Point defects in crystals that contain selenium: outward shift of the neighbours and maximum shift of a host atom

We compute the outward shift of the neighbours and maximum shift of a host atom of 12 point defects in crystals that contain selenium with PBE+D3(BJ), using GPAW, and collect the results in the table.

```
crystal,crystal structure,defect,mean outward shift of neighbours (Å),max. shift of a host atom (Å)
ZrHfSe4,P-3m1,"Hf-on-Zr antisite, +1.5% biaxial strain in the (0001) plane, cell of 24 atoms",0.0,0.013
Ga2SeS,P-6m2,"S-on-Se antisite, cell of 32 atoms",0.0,0.032
WMo3Se2S6,Cm,"S vacancy (site 5 of 6), cell of 23 atoms",0.0,0.051
NbMoSe3S,P3m1,"S vacancy, cell of 23 atoms",0.0,0.076
TaVSe4,P-6m2,"V vacancy, cell of 23 atoms",0.0,0.076
Ga4TeSe2S,P3m1,"Te-on-S antisite, cell of 32 atoms",0.1,0.107
Nb2TeSe3,P3m1,"Te-on-Se antisite (site 2 of 3), +1% biaxial strain in the (0001) plane, cell of 24 atoms",0.1,0.124
ZnSnSe2,R3m,"Sn vacancy, cell of 27 atoms",0.0,0.210
TaMoSe2S2,P3m1,"Se-on-Mo antisite, cell of 24 atoms",0.1,0.216
TiSe2,CdI2 type,"Se vacancy, cell of 26 atoms",0.3,0.285
GaSe,R3m,"Se-on-Ga antisite (site 2 of 2), −1% biaxial strain in the (0001) plane, cell of 28 atoms",0.2,0.335
Ga4Te3Se,P3m1,"Se-on-Ga antisite (site 4 of 4), +2.25% biaxial strain in the (0001) plane, cell of 32 atoms",0.2,0.986
```

Crystals with a larger outward shift of the neighbours mostly have a larger maximum shift of a host atom as well. The Te-on-S antisite in Ga4TeSe2S and the Sn vacancy in ZnSnSe2 run against this tendency: the Te-on-S antisite in Ga4TeSe2S has the larger outward shift of the neighbours of the two (0.1 Å against 0.0 Å), yet its maximum shift of a host atom, 0.107 Å, is smaller than that of the Sn vacancy in ZnSnSe2, 0.210 Å.